Using PySCF, LDA calculations were carried out for 8 single layers that contain selenium. The table holds their calculated electron affinity, minimum direct gap and ionisation energy. Structure relaxation had been done earlier with PBE+D3(BJ).

| crystal | electron affinity (eV) | minimum direct gap (eV) | ionisation energy (eV) |
|---|---|---|---|
| ZrSe2 | 5.457 | 1.0 | 5.7 |
| ZrHfSe4 | 5.400 | 0.4 | 5.7 |
| BiSbSe3 | 5.121 | 1.1 | 5.8 |
| ZnPbSe2 | 4.780 | 1.5 | 6.1 |
| Bi2Te2Se | 4.671 | 1.2 | 5.5 |
| BiSbTe2Se | 4.641 | 1.1 | 5.4 |
| Bi2Sb2Te5Se | 4.639 | 1.0 | 5.3 |
| MoSe2 | 3.878 | 1.6 | 5.4 |

The largest electron affinity in the table belonged to ZrSe2 (5.457 eV), the smallest to MoSe2 (3.878 eV). Where the ionisation energy was higher, the electron affinity was usually larger too. Against this, ZnPbSe2 had a higher ionisation energy than ZrSe2 (6.1 eV and 5.7 eV), while its electron affinity was smaller (4.780 eV and 5.457 eV).